# Computed maximum shift of a host atom and defect formation energy for sulfur interstitials

All entries are calculated values: the maximum shift of a host atom and defect formation energy of 15 sulfur interstitials, computed with PBE+D3(BJ) using VASP.

| crystal | crystal structure | defect | max. shift of a host atom (Å) | defect formation energy (eV) |
|---|---|---|---|---|
| NbS2 | P6_3/mmc | S interstitial, cell of 25 atoms | 2.48 | 1.3 |
| Ga4Se3S | P3m1 | S interstitial, −2.4% biaxial strain in the (0001) plane, cell of 33 atoms | 1.66 | 1.5 |
| W2MoTeS5 | Cm | S interstitial, cell of 28 atoms | 1.57 | 2.7 |
| Ti3SnS8 | P-3m1 | S interstitial, cell of 37 atoms | 1.34 | 1.1 |
| Sb2SeSI2 | Pmn2_1 | S interstitial, cell of 25 atoms | 1.33 | 1.1 |
| NbWSe3S | P3m1 | S interstitial, cell of 25 atoms | 1.20 | 1.9 |
| InS | P-6m2 | S interstitial, cell of 33 atoms | 1.16 | 2.7 |
| ZrHfSe2S2 | P3m1 | S interstitial, cell of 25 atoms | 1.03 | 1.1 |
| MoS2 | P6_3/mmc | S interstitial, +0.75% biaxial strain in the (0001) plane, cell of 25 atoms | 0.97 | 4.2 |
| Al2SeS | P-6m2 | S interstitial, +1.5% biaxial strain in the (0001) plane, cell of 33 atoms | 0.68 | -1.0 |
| PtSnSe2S2 | P-3m1 | S interstitial, cell of 25 atoms | 0.48 | 1.6 |
| TiS2 | CdI2 type | S interstitial, cell of 28 atoms | 0.43 | 2.2 |
| ZrTiS4 | P-3m1 | S interstitial, cell of 25 atoms | 0.39 | 1.5 |
| TiSnSeS3 | P3m1 | S interstitial, cell of 25 atoms | 0.34 | 1.5 |
| HfPtS4 | P2/m | S interstitial, +1.6% biaxial strain in the (100) plane, cell of 25 atoms | 0.29 | 2.4 |

With 2.48 Å, the S interstitial in NbS2 has the largest maximum shift of a host atom of all entries, whereas the maximum shift of a host atom of the S interstitial in HfPtS4, 0.29 Å, is the smallest. Defect formation energy and maximum shift of a host atom do not appear to be related in any clear way here. Among the entries, 4 crystals contain titanium. Their mean maximum shift of a host atom is 0.62 Å, against 1.17 Å for the rest of the table.